**Point defects in crystals that contain silicon compared by substitution energy, distance to the site's neighbours and change in volume per atom**

Here are 10 point defects in crystals that contain silicon, each with its substitution energy, distance to the site's neighbours and change in volume per atom as calculated by PBE. The calculations were run in VASP 6.6.1.

```
crystal    crystal structure                                                             defect  substitution energy (eV)  mean distance to neighbours (Å)  change in volume (%)
ZrSiC2                  P3m1                                         Ga-doped, cell of 32 atoms                     1.806                           2.1169                 1.452
ZrPtSi                  Pnma                                         Cu-doped, cell of 24 atoms                     1.589                           2.4913                -0.533
Cr2MoSi6                C222                                         Ta-doped, cell of 36 atoms                     0.427                           2.6004                 0.880
TiCoNiSi3                R3m  V-doped, −1% biaxial strain in the (0001) plane, cell of 24 atoms                     0.276                           2.5729                -0.769
Si                   diamond                                         Ge-doped, cell of 54 atoms                     0.078                           2.4070                 0.240
Si3Sn                     R3                                         Ga-doped, cell of 24 atoms                     0.008                           2.5012                -1.974
NiSi2               fluorite                                         Ru-doped, cell of 24 atoms                    -0.173                           2.4027                 1.398
NbSiC2                P6_3mc                                          P-doped, cell of 32 atoms                    -0.182                           2.2784                 2.958
NbNiSi          half-Heusler                                         Zr-doped, cell of 24 atoms                    -1.394                           2.5039                 0.947
Si7C                   P-43m                                          P-doped, cell of 32 atoms                    -1.515                           2.3991                 3.168
```

Of all the crystals in the table, P-doped Si7C has the largest change in volume per atom, at 3.168 %, and Ga-doped Si3Sn has the smallest, at -1.974 %. As a rule of thumb, the distance to the site's neighbours runs against the change in volume per atom here. A crystal whose change in volume per atom is larger mostly has a distance to the site's neighbours that is smaller. One exception is Ta-doped Cr2MoSi6. Its change in volume per atom of 0.880 % is larger than the -1.974 % of Ga-doped Si3Sn, but its distance to the site's neighbours, at 2.6004 Å, is larger than that of Ga-doped Si3Sn, at 2.5012 Å. A further exception appears with Zr-doped NbNiSi and Cu-doped ZrPtSi. The change in volume per atom of Zr-doped NbNiSi is larger, at 0.947 % compared with -0.533 % for Cu-doped ZrPtSi, but its distance to the site's neighbours, 2.5039 Å, is larger than that of Cu-doped ZrPtSi, which is 2.4913 Å. On average, the change in volume per atom is 2.526 % for the 3 crystals that contain carbon and 0.027 % for the remaining ones.